### On the density and volume per atom of crystals of space group Fm-3m

Calculations with PBE in VASP provide the density and volume per atom of 17 crystals of space group Fm-3m, which are set out in the table below. Whereas the other quantities were calculated, the mean atomic mass is obtained directly from the formula of each crystal.

| crystal | mean atomic mass (u) | density (g/cm³) | volume per atom (Å³) |
|---|---|---|---|
| Au3Ir | 195.8 | 19.0 | 17.09 |
| W3B | 140.6 | 16.4 | 14.20 |
| CuMo3 | 87.8 | 9.7 | 15.02 |
| Mo3Si | 79.0 | 8.8 | 14.89 |
| AuGe7 | 88.2 | 7.6 | 19.38 |
| AlCu6 | 58.3 | 7.2 | 13.52 |
| MoH3 | 24.7 | 7.1 | 5.75 |
| Zr3Si | 75.4 | 6.3 | 19.97 |
| Ti3Se | 55.6 | 5.7 | 16.25 |
| Ti3Br | 55.9 | 5.3 | 17.43 |
| NiSi3 | 35.7 | 4.4 | 13.44 |
| SnH2 | 40.2 | 4.3 | 15.48 |
| Rb2KWF6 | 50.8 | 4.3 | 19.56 |
| YF7 | 27.7 | 4.3 | 10.70 |
| TiNbAs6 | 73.8 | 4.1 | 30.15 |
| Ti2H7 | 11.4 | 3.4 | 5.53 |
| Al7Cu | 31.6 | 3.3 | 15.70 |

In most cases, a crystal whose mean atomic mass is higher than that of another also has the higher density of the two, though some pairs depart from this pattern. TiNbAs6 runs against this tendency: its mean atomic mass of 73.8 u is higher than that of MoH3 (24.7 u), yet its density, 4.1 g/cm³, is lower than the 7.1 g/cm³ found for MoH3. Although the atoms of TiNbAs6 are heavier, it is the less dense of the two, because they take up more room, with a volume per atom of 30.15 Å³ against 5.75 Å³ for MoH3. Of all the crystals listed, Au3Ir shows the highest density (19.0 g/cm³), while the lowest density belongs to Al7Cu (3.3 g/cm³). The densities obtained here are likely to be slightly too low, since PBE usually gives volumes slightly larger than measured.